Each of the 16 sheets that contain selenium in this table comes with its mean nearest-neighbour distance and energy above the bulk, as calculated with r2SCAN+D3(BJ) in VASP.

| crystal | form | mean nearest-neighbour distance (Å) | energy above the bulk (J/m²) |
|---|---|---|---|
| BiSb3Te5Se | single layer | 2.935 | 0.32 |
| InSbTe2Se | 2 layers | 2.924 | 0.36 |
| Sb4Te4SeS | single layer | 2.869 | 0.35 |
| CdSnTeSe | 3 layers | 2.760 | 0.33 |
| InSbSe3 | single layer | 2.759 | 0.32 |
| HfSnSe4 | 3 layers | 2.676 | 0.31 |
| GeTeSe | 4 layers | 2.652 | 0.36 |
| HfSnSe2S2 | single layer | 2.599 | 0.30 |
| Sn2SeS3 | single layer | 2.592 | 0.28 |
| GaInSe2 | 4 layers | 2.555 | 0.28 |
| GaIn3Se3S | single layer | 2.536 | 0.26 |
| PtSe2 | 3 layers | 2.510 | 0.45 |
| PtSeS | single layer | 2.424 | 0.41 |
| Ga2Se5 | 2 layers | 2.420 | 0.30 |
| Pt4SeS7 | 2 layers | 2.394 | 0.45 |
| SiSeS | 5 layers | 2.367 | 0.35 |

Knowing the energy above the bulk of a crystal here tells you little about its mean nearest-neighbour distance. Of all the crystals here, BiSb3Te5Se has the largest mean nearest-neighbour distance (2.935 Å) and SiSeS the smallest (2.367 Å).